Density and volume per atom of crystals that contain tantalum

This table covers 11 crystals that contain tantalum. The columns give density and volume per atom, calculated with PBEsol using the unnamed plane-wave code. The formula of each crystal fixes its mean atomic mass. The calculations play no part in it.

<table>
<tr><th>crystal</th><th>mean atomic mass (u)</th><th>density (g/cm³)</th><th>volume per atom (Å³)</th></tr>
<tr><td>TiTaN2 (P-3m1)</td><td>64.2</td><td>10.5</td><td>10.13</td></tr>
<tr><td>Ta2CN (Cm)</td><td>97.0</td><td>14.7</td><td>10.93</td></tr>
<tr><td>Zr3Ta2CN4 (Amm2)</td><td>70.4</td><td>10.0</td><td>11.63</td></tr>
<tr><td>TaCrO4 (Pmn2_1)</td><td>49.5</td><td>7.0</td><td>11.78</td></tr>
<tr><td>MgTa2O6 (Pmn2_1)</td><td>53.6</td><td>7.6</td><td>11.78</td></tr>
<tr><td>YTaO4 (P2/c)</td><td>55.6</td><td>7.6</td><td>12.09</td></tr>
<tr><td>Sr3TaGa3Si2O14 (P321)</td><td>40.6</td><td>5.1</td><td>13.09</td></tr>
<tr><td>LuMg2TaO6 (P4/mmm)</td><td>50.1</td><td>6.2</td><td>13.36</td></tr>
<tr><td>Ta2B (I4/mcm)</td><td>124.2</td><td>15.4</td><td>13.37</td></tr>
<tr><td>Sr3Ta2O8 (R-3m)</td><td>57.9</td><td>6.2</td><td>15.49</td></tr>
<tr><td>TaTeS (I-4m2)</td><td>113.5</td><td>8.0</td><td>23.69</td></tr>
</table>

The mean atomic mass and the density tend to rise together. Sr3Ta2O8 and MgTa2O6 go against the tendency. The mean atomic mass is higher for Sr3Ta2O8, at 57.9 u against 53.6 u. Its density is still lower, at 6.2 g/cm³ against 7.6 g/cm³. Density equals mean atomic mass divided by volume per atom. For Sr3Ta2O8 the volume per atom is 15.49 Å³. For MgTa2O6 it is 11.78 Å³. This difference makes Sr3Ta2O8 less dense than MgTa2O6, even with its heavier atoms. For the 6 crystals that contain oxygen, the mean density is 6.6 g/cm³. For the rest it is 11.7 g/cm³. For the density, Sr3TaGa3Si2O14 marks the low end of the table and Ta2B the high end.